Table of density and formation energy for crystals that contain gallium

This entry lists 14 crystals that contain gallium together with their density and formation energy, which I obtained from r2SCAN+D3(BJ) calculations in VASP 6.6.1. The mean atomic mass is not a result of the calculations. It follows directly from the formula.

| crystal | structure | mean atomic mass (u) | density (g/cm³) | formation energy (eV/atom) |
|---|---|---|---|---|
| GaInTe2 | P3m1 | 110 | 5.5 | -0.42 |
| GaCuI4 | P2/m | 107 | 5.7 | -0.55 |
| GaSbTe2Se | R3m | 105 | 6.2 | -0.24 |
| Ga4Hg4Se7S | P3m1 | 104 | 7.0 | -0.22 |
| GaSbTeSe2 | P3m1 | 95 | 6.1 | -0.29 |
| GaInTeSe2 | R3m | 94 | 6.1 | -0.47 |
| NaGaTeSe | R3m | 75 | 4.1 | -0.17 |
| K4Ga4Se7S | P3m1 | 64 | 3.6 | -0.16 |
| Ga2SbAsN2 | P3m1 | 61 | 5.9 | 0.15 |
| GaCuCl4 | P2/m | 46 | 3.7 | -1.02 |
| GaN | wurtzite | 42 | 6.1 | -0.73 |
| ZnGa2GeO6 | P-6m2 | 37 | 5.8 | -1.72 |
| MgGa2SiO6 | P-6m2 | 29 | 4.8 | -2.28 |
| GaB5P2N4 | Amm2 | 20 | 2.8 | -0.06 |

There is no clear tendency linking the formation energy to the mean atomic mass among these crystals.